The following values of elastic constant C44, density, bulk modulus and mean nearest-neighbour distance for 9 crystals of three elements are calculated, not measured. The calculations used PET-OMAD-S as implemented in UPET 0.3.1.

| crystal | structure | C44 (GPa) | density (g/cm³) | bulk modulus (GPa) | mean nearest-neighbour distance (Å) |
|---|---|---|---|---|---|
| CaPbS2 | P4/mmm | 19 | 5.33 | 56.5 | 2.8939 |
| InAg2Au | P-3m1 | 44 | 12.08 | 103.5 | 2.8750 |
| In3AgAu2 | R3m | 5 | 10.44 | 73.5 | 2.7551 |
| KNbS2 | P6_3/mmc | 44 | 4.17 | 74.7 | 2.6350 |
| ZnAl4Pt | I422 | 23 | 6.43 | 110.0 | 2.6046 |
| Ge3Sn5C2 | I-4m2 | 33 | 6.09 | 71.3 | 2.4307 |
| NiAsS | P2_13 | 57 | 6.21 | 119.3 | 2.3098 |
| TaNbN | P4/nmm | 78 | 12.31 | 233.1 | 2.1967 |
| LiInO2 | I4_1/amd | 74 | 5.83 | 114.2 | 2.1712 |

The elastic constant C44 ranges from 5 GPa for In3AgAu2 to 78 GPa for TaNbN. Where the bulk modulus is higher, the elastic constant C44 is usually higher too, although the relation is not strict. The tendency does not hold for ZnAl4Pt and KNbS2. Although ZnAl4Pt has a higher bulk modulus (110.0 GPa, against 74.7 GPa for KNbS2), its elastic constant C44 of 23 GPa is lower than the 44 GPa of KNbS2.